Calculated layer spacing and net spin moment per atom of sheets that contain chromium

The table below lists the layer spacing and net spin moment per atom of 8 sheets that contain chromium, all calculated with r2SCAN+rVV10 in the unnamed plane-wave code.

```
crystal	form	layer spacing (Å)	net moment per atom (μB)
CrH2O2	2 layers	5.53	0.80
CrSe2	turned 180°, Se over Cr	5.98	0.77
CrTe2	2 layers	6.17	0.87
CrBr2	2 layers	6.21	1.33
VCrP2Se8	2 layers	6.47	0.42
CrSiTe3	2 layers	6.99	0.60
MnCrAl2Cl4O4	2 layers	7.80	0.58
CrSBr	2 layers	8.00	1.00
```

Among these crystals, CrSBr has the largest layer spacing, at 8.00 Å, while CrH2O2 has the smallest layer spacing, at 5.53 Å. Across this set, knowing the net spin moment per atom of a crystal says little about its layer spacing.